### Table: band gap, density and density of states near the Fermi level of crystals that contain oxygen

The table lists band gap, density and density of states near the Fermi level for 14 crystals that contain oxygen. All values were calculated with rev-vdW-DF2 in CP2K 2026.2.

| crystal | band gap (eV) | density (g/cm³) | DOS within 0.2 eV of the Fermi level (states/eV per atom) |
|---|---|---|---|
| WO2 (fluorite) | 0.00 | 12.14 | 1.506 |
| V2TeI2O (P4mm) | 0.00 | 5.95 | 0.957 |
| NbO2 (P4_2/mnm) | 0.00 | 5.76 | 0.532 |
| IrO2 (rutile) | 0.00 | 11.60 | 0.484 |
| WMoO5 (I4mm) | 0.00 | 4.81 | 0.425 |
| TaO2 (P4_2/mnm) | 0.00 | 10.08 | 0.410 |
| Ba2CuTeO2 (P4/mmm) | 0.00 | 6.07 | 0.380 |
| NbO (Pm-3m) | 0.00 | 7.22 | 0.379 |
| BaGeO3 (cubic perovskite) | 0.00 | 6.71 | 0.230 |
| CoPtO2 (R-3m) | 0.00 | 11.40 | 0.198 |
| Sr2TiNbO6 (P4/mmm) | 0.00 | 5.35 | 0.197 |
| SnO2 (fluorite) | 0.00 | 7.16 | 0.196 |
| CoPdO2 (R-3m) | 0.00 | 7.85 | 0.180 |
| GaAuO2 (P6_3/mmc) | 0.00 | 9.98 | 0.136 |

In this table, density of states near the Fermi level and density show no clear relation. Compare CoPtO2 and SnO2. The density of states near the Fermi level is almost equal (0.198 states/eV per atom, 0.196 states/eV per atom). The density is not (11.40 g/cm³, 7.16 g/cm³).

Group the crystals. 3 of them contain niobium, with a mean density of 6.11 g/cm³. The others give a mean of 8.52 g/cm³. The density ranges from 4.81 g/cm³ for WMoO5 to 12.14 g/cm³ for WO2.